Below are 17 crystals of the NiAs type with their c-axis product of resistivity and mean free path, Drude plasma energy, lattice parameter c and phonon-limited resistivity at 300 K, as calculated using the unnamed code with PBEsol.

```
crystal  c-axis product of resistivity and mean free path (×10⁻¹⁶ Ω m²)  Drude plasma energy (eV)  c (Å)  resistivity from phonons at 300 K (μΩ cm)
VAs                                                              15.509                       2.7   6.53                                      41.52
LaH                                                              14.258                       3.8   6.67                                      39.08
TiAs                                                              8.989                       3.4   6.08                                      38.97
PdSe                                                              8.117                       5.1   5.64                                      37.50
ZrAs                                                             10.636                       3.8   6.63                                      36.57
NbS                                                               7.652                       6.3   6.60                                      34.24
NbRh                                                              7.823                       5.5   5.35                                      30.04
TaP                                                              19.775                       3.4   6.70                                      28.09
LaI                                                              43.041                       3.0   9.44                                      26.08
WP                                                                7.027                       6.1   6.44                                      16.98
PdSb                                                             10.356                       6.8   5.57                                      14.47
HfN                                                               5.947                       5.4   5.39                                      13.58
AlRh                                                              5.656                       6.6   7.86                                       9.00
PtSn                                                             16.216                       7.3   5.43                                       7.57
AlRu                                                              4.496                       7.3   7.78                                       7.27
NiSn                                                             14.131                       7.0   5.01                                       6.11
ZnCu                                                              7.569                       9.1   8.28                                       3.73
```

At the top of the lattice parameter c range sits LaI with 9.44 Å. At the bottom is NiSn with 5.01 Å. Across these crystals, Drude plasma energy shows no clear dependence on lattice parameter c. Similar lattice parameter c does not guarantee similar Drude plasma energy: VAs (6.53 Å, 2.7 eV) and WP (6.44 Å, 6.1 eV) are a case in point.